Below are volume per atom, Debye temperature, elastic constant C11 and maximum zone-centre phonon frequency without LO shift of 15 crystals of space group P3m1 that contain nitrogen. All values come from MACE-MPA-0 calculations in MACE 0.3.16.

```
crystal,volume per atom (Å³),elastic Debye temperature (K),C11 (GPa),"max. phonon at Γ, no LO shift (cm⁻¹)"
InBAsN,15.6,286.90,111.5,558.70
HfRuN,13.3,279.06,192.0,283.43
Al3PN2,13.5,667.17,218.5,707.03
MgSiN2,11.0,569.58,233.7,1021.52
MgZrN2,13.1,535.86,279.9,608.19
TaW5N6,11.9,280.87,295.6,502.24
YScInN3,13.1,552.81,326.1,544.51
TaNbN,13.4,318.83,401.5,528.88
HfTiCN,11.1,555.08,452.8,629.45
Ti2NbCN2,10.2,778.29,480.4,607.68
TiVCN,9.2,805.48,514.7,657.53
TaCrMo2N4,10.0,621.89,543.6,576.11
Nb3CrMoN5,10.3,634.91,562.2,591.45
TaNb4CN4,11.1,578.59,581.5,544.79
Ta3Nb5N8,10.9,606.05,665.1,562.19
```

The Debye temperature is highest for TiVCN, at 805.48 K, and lowest for HfRuN, at 279.06 K. Crystals with a higher Debye temperature mostly have a smaller volume per atom. One exception is Al3PN2 compared with HfTiCN: its Debye temperature is higher (667.17 K against 555.08 K), but its volume per atom is larger (13.5 Å³ against 11.1 Å³). Of the crystals listed, 3 contain titanium. Their mean Debye temperature is 712.95 K, compared with 494.38 K for the others.